### Worked example: density and mean nearest-neighbour distance of crystals that contain phosphorus

Here we look at 10 crystals that contain phosphorus. Their density and mean nearest-neighbour distance were calculated with PBE+D3, using CP2K, and are collected in the table. The calculations say nothing about whether each of these crystals can be made. Some of them exist only on paper so far.

| crystal | structure | density (g/cm³) | mean nearest-neighbour distance (Å) |
|---|---|---|---|
| SrSbP | P4/nmm | 4.569 | 2.6763 |
| Ga2In2Sb3P | R3m | 5.218 | 2.6566 |
| GaIn3As3P | Pmm2 | 5.178 | 2.5694 |
| SrLiAlIn2P4 | P-42m | 3.512 | 2.5235 |
| AlIn3SbP3 | R3m | 4.546 | 2.5069 |
| Al2In4AsP5 | Pm | 4.194 | 2.4618 |
| AlInAsP | Pmm2 | 4.214 | 2.4606 |
| Al3AsP2 | P3m1 | 2.815 | 2.3872 |
| Al6AsP5 | P3m1 | 2.582 | 2.3789 |
| AsPF10 | P-1 | 3.027 | 1.6787 |

Crystals with a larger mean nearest-neighbour distance mostly have a higher density as well. Check SrLiAlIn2P4 and AlInAsP for yourself. SrLiAlIn2P4 has the larger mean nearest-neighbour distance (2.5235 Å, against 2.4606 Å for AlInAsP), yet its density (3.512 g/cm³) is lower than that of AlInAsP (4.214 g/cm³).

In this set, no crystal has a density above that of Ga2In2Sb3P (5.218 g/cm³), and none has one below that of Al6AsP5 (2.582 g/cm³). If we separate the 6 crystals that contain indium from the rest, the mean density is 4.477 g/cm³ for the first group and 3.248 g/cm³ for the second.